For 13 crystals that contain gallium, the band gap and linear thermal expansion coefficient at 300 K were computed at the PBEsol level with VASP 6.6.1. The values are given in the table.

| crystal | structure | band gap (eV) | linear thermal expansion at 300 K (×10⁻⁶/K) |
|---|---|---|---|
| GaInF6 | R-3 | 4.431 | 22.02 |
| GaN | P4_2/mnm | 1.897 | 3.74 |
| GaP | wurtzite | 1.299 | 4.81 |
| Ga3AlAs4 | P-4m2 | 0.740 | 5.62 |
| GaInN2 | P-4m2 | 0.292 | 4.05 |
| SrGaSiH | P3m1 | 0.264 | 13.33 |
| AlGaIn2As4 | P-42m | 0.238 | 4.50 |
| GaIn3As3P | R3m | 0.000 | 5.39 |
| Ga2PN | R3m | 0.000 | 6.34 |
| GaIn3As4 | P-4m2 | 0.000 | 5.56 |
| LiGa2Ru | Heusler | 0.000 | 12.47 |
| GaInAs2 | R3m | 0.000 | 6.22 |
| Al2GaPN2 | Cm | 0.000 | 3.80 |

Among these crystals, the linear thermal expansion coefficient at 300 K was largest for GaInF6, with 22.02 ×10⁻⁶/K, and smallest for GaN, with 3.74 ×10⁻⁶/K. The values gave no indication of a clear link between the band gap and the linear thermal expansion coefficient at 300 K.